Calculated values of formation energy and shear modulus are given below for 7 crystals that contain barium. All calculations used PBEsol and were run in VASP.

| crystal | structure | formation energy (eV/atom) | shear modulus (GPa) |
|---|---|---|---|
| BaSrHfSnO6 | P4/nmm | -2.9016 | 101.56 |
| BaGeO3 | Amm2 | -2.1930 | 31.85 |
| Ba2HfSe2S2 | I4/mmm | -1.9423 | 30.49 |
| Ba3GeO | Pm-3m | -1.3761 | 26.98 |
| BaPb3F8 | Pm-3m | -2.7504 | 24.43 |
| Ba3Te2Se | P-6m2 | -1.7832 | 17.19 |
| BaSr2Hg3 | P-3m1 | -0.5811 | 16.61 |

Crystals whose formation energy is higher mostly show a lower shear modulus. This does not hold for every pair. Ba2HfSe2S2 has the higher formation energy (-1.9423 eV/atom against -2.7504 eV/atom for BaPb3F8), yet its shear modulus is higher: 30.49 GPa against 24.43 GPa. For formation energy, the extremes are BaSr2Hg3 at -0.5811 eV/atom and BaSrHfSnO6 at -2.9016 eV/atom, the former being the highest and the latter the lowest in the table.